Summary of defect formation energy, density of states near the Fermi level and maximum shift of a host atom in point defects in crystals that contain hydrogen

Using VASP with PBEsol, we computed the defect formation energy, density of states near the Fermi level and maximum shift of a host atom of 9 point defects in crystals that contain hydrogen. The table summarizes the results.

```
crystal,crystal structure,defect,defect formation energy (eV),DOS within 0.4 eV of the Fermi level (states/eV per atom),max. shift of a host atom (Å)
LaH2,fluorite,"H interstitial, cell of 49 atoms",-0.6,0.290,0.043
LuH2,fluorite,"H interstitial, cell of 25 atoms",-0.3,0.174,0.047
ZrTiH2,Pmmm,"H interstitial, cell of 33 atoms",-0.8,0.584,0.051
TiH,rock salt,"Ti vacancy, cell of 53 atoms",0.9,0.849,0.088
TiH2,fluorite,"N interstitial, cell of 49 atoms",-0.1,0.441,0.143
AlFe3H,Pm-3m,"Al-on-Fe antisite, cell of 40 atoms",0.3,0.802,0.156
V2H,I4_1/amd,"O interstitial, cell of 25 atoms",-2.9,0.600,0.316
La2H5,I4_1/amd,"La vacancy, cell of 27 atoms",3.5,0.101,0.434
NiH,rock salt,"B interstitial, cell of 33 atoms",1.1,0.360,1.621
```

Of all entries, the Ti vacancy in TiH has the highest density of states near the Fermi level, at 0.849 states/eV per atom, and the La vacancy in La2H5 the lowest, at 0.101 states/eV per atom. For these crystals, knowing the defect formation energy says little about the density of states near the Fermi level.

The defects are neutral, and their energies are for atoms exchanged with the pure elements.